# Table of Fermi velocity, density of states near the Fermi level and maximum atomic spin moment for crystals that contain germanium

Calculations with PBE in Quantum ESPRESSO supplied the Fermi velocity, density of states near the Fermi level and maximum atomic spin moment of the 6 crystals that contain germanium shown in the table. The calculations start from structures that had already been relaxed with PBEsol.

| crystal | structure | mean Fermi velocity (×10⁵ m/s) | DOS within 0.2 eV of the Fermi level (states/eV per atom) | max. spin moment of an atom (μB) |
|---|---|---|---|---|
| RuGe2 | I4/mmm | 3.80 | 0.91 | 0.2 |
| NiReGe | half-Heusler | 1.62 | 1.51 | 0.7 |
| MnCoNiGe | F-43m | 3.00 | 0.90 | 3.2 |
| MnNiRuGe | F-43m | 3.05 | 0.69 | 3.3 |
| MnNiPtGe | F-43m | 4.82 | 0.58 | 3.6 |
| MnNiAuGe | F-43m | 4.87 | 0.57 | 3.7 |

On the whole, the maximum atomic spin moment falls as the density of states near the Fermi level rises, though the trend admits exceptions. One departure from the trend concerns NiReGe and RuGe2. The density of states near the Fermi level is 1.51 states/eV per atom for NiReGe and 0.91 states/eV per atom for RuGe2, while the maximum atomic spin moment is 0.7 μB and 0.2 μB respectively, so the maximum atomic spin moment of NiReGe is larger. The maximum atomic spin moment is largest for MnNiAuGe, with 3.7 μB, and smallest for RuGe2, with 0.2 μB.